### Boron-doped crystals that contain nitrogen and their distance to the site's neighbours and change in volume per atom

The following table contains calculated distance to the site's neighbours and change in volume per atom for 12 boron-doped crystals that contain nitrogen. All calculations used r2SCAN and were run in VASP.

| crystal | crystal structure | defect | mean distance to neighbours (Å) | change in volume (%) |
|---|---|---|---|---|
| InN | rock salt | B-doped, cell of 32 atoms | 2.371 | 1.690 |
| HfTi2N3 | I4/mmm | B-doped, cell of 30 atoms | 2.210 | 1.275 |
| ZrN | rock salt | B-doped, cell of 32 atoms | 2.302 | 1.234 |
| TiN | rock salt | B-doped, cell of 32 atoms | 2.127 | 1.030 |
| Ti4CN3 | R-3m | B-doped, cell of 32 atoms | 2.157 | 0.702 |
| Zr3CN2 | P-6m2 | B-doped, cell of 36 atoms | 2.354 | 0.635 |
| AlN | rock salt | B-doped, cell of 32 atoms | 1.916 | 0.544 |
| V2CN | P4/mmm | B-doped, cell of 32 atoms | 2.106 | 0.478 |
| Si2SnN4 | P2_1/m | B-doped, cell of 28 atoms | 1.629 | -2.143 |
| Si3Sn3N8 | Pm | B-doped, cell of 28 atoms | 1.635 | -2.594 |
| GaN | zinc blende | B-doped, cell of 32 atoms | 1.655 | -3.669 |
| Sn3N4 | P6_3/m | B-doped, cell of 28 atoms | 1.631 | -9.625 |

The distance to the site's neighbours and the change in volume per atom are positively correlated in this set, in that a larger distance to the site's neighbours usually goes together with a larger change in volume per atom. A comparison of B-doped Zr3CN2 and B-doped HfTi2N3 runs against this tendency. B-doped Zr3CN2 has the larger distance to the site's neighbours of the two (2.354 Å against 2.210 Å), while its change in volume per atom (0.635 %) is smaller than that of B-doped HfTi2N3 (1.275 %).